### Computed minimum optical phonon frequency, Young's modulus and Debye temperature across crystals of space group P-6m2

Using the unnamed code with r2SCAN, we computed the minimum optical phonon frequency, Young's modulus and Debye temperature for a set of 18 crystals of space group P-6m2, listed in the table that follows.

\begin{tabular}{lrrr}
\hline
crystal & min. optical phonon at Γ (cm⁻¹) & Young's modulus (GPa) & elastic Debye temperature (K) \\
\hline
RbGe2AsBr2 & 45.0 & 39.12 & 197.93 \\
Cu3Ag3Sn2 & 53.1 & 88.96 & 245.32 \\
Cu3Pd3Sn2 & 56.5 & 122.40 & 284.24 \\
Sc2InCuO4 & 47.9 & 153.85 & 473.56 \\
Ta4NbC5 & 41.4 & 347.34 & 477.88 \\
NbAlWC & 67.9 & 323.59 & 510.46 \\
NiRu3 & 128.9 & 390.74 & 511.56 \\
TiCo6W & 131.0 & 368.21 & 540.04 \\
AlGaIn2O6 & 91.5 & 236.15 & 565.13 \\
TiCo6Mo & 147.2 & 356.24 & 576.03 \\
Zr2HfTaN4 & 85.9 & 422.39 & 579.16 \\
Sc5GaN6 & 130.4 & 194.17 & 606.96 \\
ZrMo3N4 & 97.8 & 378.61 & 624.03 \\
VW2N3 & 105.2 & 544.72 & 628.99 \\
Nb2WCN2 & 131.6 & 494.21 & 649.68 \\
VWC2 & 190.0 & 502.53 & 660.91 \\
HfNb2VN4 & 105.8 & 466.48 & 674.16 \\
Zr2TiNbN4 & 111.1 & 377.99 & 678.99 \\
\hline
\end{tabular}

Among these crystals, VWC2 has the highest minimum optical phonon frequency, at 190.0 cm⁻¹, while Ta4NbC5 has the lowest minimum optical phonon frequency, at 41.4 cm⁻¹. As a rule, though not without exceptions, a crystal with a higher Debye temperature in this table also has a higher minimum optical phonon frequency. Not every crystal fits, though. HfNb2VN4 has a Debye temperature of 674.16 K against 576.03 K for TiCo6Mo, but its minimum optical phonon frequency, at 105.8 cm⁻¹, is lower than the 147.2 cm⁻¹ of TiCo6Mo. Averaged over the 3 crystals that contain copper, the minimum optical phonon frequency is 52.5 cm⁻¹. For the others it is 107.4 cm⁻¹. Take TiCo6Mo and Zr2HfTaN4. Their Debye temperature is almost the same, 576.03 K and 579.16 K, but the minimum optical phonon frequency comes out clearly different, 147.2 cm⁻¹ and 85.9 cm⁻¹.